In the table, calculated values of the density and volume per atom are given for 12 crystals of space group I4/mcm. The calculations were performed with the unnamed plane-wave code at the PBE level.

| crystal | density (g/cm³) | volume per atom (Å³) |
|---|---|---|
| Be2Tl | 7.84 | 15.7 |
| Hf5S3 | 11.75 | 17.5 |
| InCdTe2 | 6.53 | 30.7 |
| GaBiSe3 | 6.91 | 24.8 |
| NaSb2 | 5.20 | 28.3 |
| SrTiO3 | 5.01 | 12.2 |
| AlC2 | 2.86 | 9.9 |
| Sc5SbSe2 | 5.02 | 20.8 |
| PdSn2Se5 | 6.47 | 23.7 |
| MgO2 | 3.49 | 8.9 |
| Na4TiO3 | 3.07 | 12.7 |
| Na2Y | 2.00 | 37.3 |

Among the crystals listed, the density is highest for Hf5S3, at 11.75 g/cm³, and lowest for Na2Y, at 2.00 g/cm³. The density and the volume per atom appear to be unrelated within this set. Densities are calculated by dividing the mean atomic mass, in u, by the volume per atom, in Å³, and multiplying the quotient by 1.6605 to obtain g/cm³. Averaged over the 3 crystals that contain sodium, the density is 3.42 g/cm³. For the remaining crystals, the average is 6.21 g/cm³.